## Numerical experiment: density of states near the Fermi level, distance to the site's neighbours and substitution energy of point defects in crystals that contain indium

Recorded below are the density of states near the Fermi level, distance to the site's neighbours and substitution energy of 12 point defects in crystals that contain indium. Every value was calculated with r2SCAN using the unnamed plane-wave code.

| crystal | crystal structure | defect | DOS within 0.4 eV of the Fermi level (states/eV per atom) | mean distance to neighbours (Å) | substitution energy (eV) |
|---|---|---|---|---|---|
| In2Ni3Se2 | R-3m | S-doped, cell of 28 atoms | 0.47 | 2.1423 | -0.47 |
| Hf4InN3 | P6_3/mmc | C-doped, cell of 48 atoms | 0.22 | 2.2389 | 0.93 |
| LiInO | P4/mmm | F-doped, cell of 24 atoms | 0.12 | 2.2758 | -2.11 |
| Zr2InN | P6_3/mmc | C-doped, cell of 32 atoms | 0.39 | 2.2854 | 1.26 |
| InNi | P6/mmm | Ag-doped, cell of 36 atoms | 0.55 | 2.6300 | 1.74 |
| Al2InBSb4 | R3m | Si-doped, cell of 32 atoms | 0.09 | 2.7534 | -1.21 |
| Ga3In5Ir4 | P-43m | Cd-doped, cell of 24 atoms | 0.41 | 2.7704 | 0.56 |
| Sr2InPd2 | C2/c | Ag-doped, cell of 30 atoms | 0.44 | 2.8302 | 1.00 |
| In2Ag9Sn | P2/m | Cu-doped, cell of 24 atoms | 0.29 | 2.9190 | 0.36 |
| InSb | Cmcm | Ti-doped, cell of 24 atoms | 0.45 | 3.0997 | 0.51 |
| Zr6In2Co | P-62m | Ta-doped, cell of 27 atoms | 1.04 | 3.1803 | 0.96 |
| In4Te3 | R-3m | Pb-doped, cell of 28 atoms | 0.39 | 3.2227 | -0.20 |

Of the crystals in the table, Pb-doped In4Te3 has the largest distance to the site's neighbours, at 3.2227 Å, and S-doped In2Ni3Se2 the smallest, at 2.1423 Å. Between distance to the site's neighbours and density of states near the Fermi level the table reveals no consistent trend. Ta-doped Zr6In2Co and Pb-doped In4Te3 have almost the same distance to the site's neighbours (3.1803 Å and 3.2227 Å) but a clearly different density of states near the Fermi level (1.04 states/eV per atom and 0.39 states/eV per atom). The defects are neutral, and their energies refer to atoms exchanged with the pure elements.